For 16 films with (001) faces that contain oxygen, the band gap, ionisation energy and electron affinity were calculated with HSE06@PBE, using GPAW 26.7.0, and are summarised in the table. Structures relaxed previously with PBEsol were used for these calculations.

| crystal | crystal structure | film | band gap (eV) | ionisation energy (eV) | electron affinity (eV) |
|---|---|---|---|---|---|
| SnO2(001) | P4_2/mnm | 4.8 Å | 2.05 | 7.612 | 5.56 |
| MgZnO2(001) | – | 8 Å, Zn at the surface | 3.11 | 6.350 | 3.24 |
| AlHO2(001) | Pa-3 | 11.9 Å | 6.03 | 8.299 | 2.27 |
| SiO2(001) | C2/c | 13.7 Å | 3.94 | 8.067 | 4.12 |
| NbGaO4(001) | C2/m | 18.9 Å | 5.31 | 8.101 | 2.79 |
| LiAlO2(001) | P4_12_12 | 4.7 Å | 5.12 | 7.357 | 2.24 |
| HfO2(001) | I4_1/amd | 7.8 Å | 5.51 | 7.139 | 1.63 |
| MgO(001) | – | 8 Å, Mg at the surface | 5.15 | 6.528 | 1.38 |
| ZnO(001) | rock salt | 14.9 Å | 2.57 | 6.528 | 3.96 |
| Al2Si2O7(001) | C2/c | 4.4 Å | 5.57 | 7.667 | 2.10 |
| Ag2CO3(001) | P2_1/m | 14.8 Å | 2.18 | 7.309 | 5.13 |
| MgTa2O6(001) | P4_2/mnm | 18.4 Å | 4.70 | 8.772 | 4.07 |
| Bi2O3(001) | Pccn | 5.6 Å | 2.53 | 7.224 | 4.69 |
| Na3PS3O(001) | – | 14 Å, O at the surface | 3.35 | 5.599 | 2.25 |
| NaLaO2(001) | I4_1/amd | 11.4 Å | 3.28 | 4.256 | 0.98 |
| In2O3(001) | C2/c | 7.9 Å | 2.85 | 7.632 | 4.78 |

A larger band gap mostly goes with a smaller electron affinity. An exception is seen for AlHO2(001) and NaLaO2(001): AlHO2(001) has the larger band gap of the two (6.03 eV against 3.28 eV), yet its electron affinity is larger (2.27 eV against 0.98 eV). A further exception is found for SiO2(001) and MgZnO2(001): SiO2(001) has the larger band gap (3.94 eV against 3.11 eV), yet its electron affinity is larger (4.12 eV against 3.24 eV). At the ends of the range of the band gap stand AlHO2(001) (6.03 eV) and SnO2(001) (2.05 eV).